The following table gives the electron affinity and ionisation energy of 8 films that contain sulfur. Every value in it was calculated with optB86b-vdW in VASP 6.6.1. Before these calculations, the structures had been relaxed with another method, namely PBEsol.

| crystal | crystal structure | film | electron affinity (eV) | ionisation energy (eV) |
|---|---|---|---|---|
| CdPbSeS(11-20) | R3m | 6.1 Å | 3.3 | 5.3 |
| Ge2TeS(11-20) | R3m | 8.0 Å | 4.2 | 4.9 |
| Ba2SO(11-20) | R-3m | 8.3 Å | 2.0 | 4.0 |
| Cd2SeS(11-20) | P3m1 | 8.4 Å | 4.4 | 6.1 |
| PbS(110) | rock salt | 18.8 Å | 4.3 | 4.3 |
| Al2S3(0001) | R-3c | 8.2 Å | 4.7 | 7.2 |
| BaTiS4(110) | C2/c | 12.7 Å | 3.6 | 4.9 |
| HgS(10-10) | P3_221 | 11.9 Å | 4.5 | 6.0 |

If we sort the table by electron affinity, Ba2SO(11-20) comes at one end with 2.0 eV and Al2S3(0001) at the other with 4.7 eV. If I compare two crystals from the table, the one with the larger electron affinity more often than not has the higher ionisation energy. Compare PbS(110) and CdPbSeS(11-20). The electron affinity is 4.3 eV for PbS(110) and 3.3 eV for CdPbSeS(11-20), the ionisation energy 4.3 eV and 5.3 eV. Here the crystal with the larger electron affinity has the lower ionisation energy, contrary to the trend.